The following table holds calculated lattice parameter a, maximum zone-centre phonon frequency without LO shift and minimum optical phonon frequency for 7 crystals of space group Immm that contain selenium. We run all calculations with PBE in the unnamed plane-wave code.

```json
[
  {"crystal": "Li2PdSe2", "a (Å)": 3.7560, "max. phonon at Γ, no LO shift (cm⁻¹)": 408.7, "min. optical phonon at Γ (cm⁻¹)": 18},
  {"crystal": "Ge3Se2S", "a (Å)": 3.9495, "max. phonon at Γ, no LO shift (cm⁻¹)": 177.1, "min. optical phonon at Γ (cm⁻¹)": -121},
  {"crystal": "Sn3Se2S", "a (Å)": 4.2305, "max. phonon at Γ, no LO shift (cm⁻¹)": 163.0, "min. optical phonon at Γ (cm⁻¹)": -78},
  {"crystal": "ZnPb2TeSe2", "a (Å)": 4.2358, "max. phonon at Γ, no LO shift (cm⁻¹)": 122.0, "min. optical phonon at Γ (cm⁻¹)": -74},
  {"crystal": "MgPb2TeSe2", "a (Å)": 4.2983, "max. phonon at Γ, no LO shift (cm⁻¹)": 168.3, "min. optical phonon at Γ (cm⁻¹)": 25},
  {"crystal": "CdPb2TeSe2", "a (Å)": 4.3740, "max. phonon at Γ, no LO shift (cm⁻¹)": 116.1, "min. optical phonon at Γ (cm⁻¹)": 26},
  {"crystal": "HgPb2TeSe2", "a (Å)": 4.4453, "max. phonon at Γ, no LO shift (cm⁻¹)": 109.8, "min. optical phonon at Γ (cm⁻¹)": 17}
]
```

The table places HgPb2TeSe2 at one end of the lattice parameter a range, with 4.4453 Å, and Li2PdSe2 at the other, with 3.7560 Å. Most crystals that have a higher maximum zone-centre phonon frequency without LO shift show a smaller lattice parameter a. One departure is seen for MgPb2TeSe2, whose maximum zone-centre phonon frequency without LO shift of 168.3 cm⁻¹ is higher than the 163.0 cm⁻¹ of Sn3Se2S, while its lattice parameter a of 4.2983 Å is larger than the 4.2305 Å of Sn3Se2S. Along ZnPb2TeSe2 4.2358 Å, CdPb2TeSe2 4.3740 Å, HgPb2TeSe2 4.4453 Å, where one element moves down its group, the lattice parameter a rises step by step. The 4 crystals that contain lead have a mean lattice parameter a of 4.3384 Å, the others one of 3.9787 Å. A negative value in this table stands for an imaginary phonon frequency, which means the structure is not stable in this form.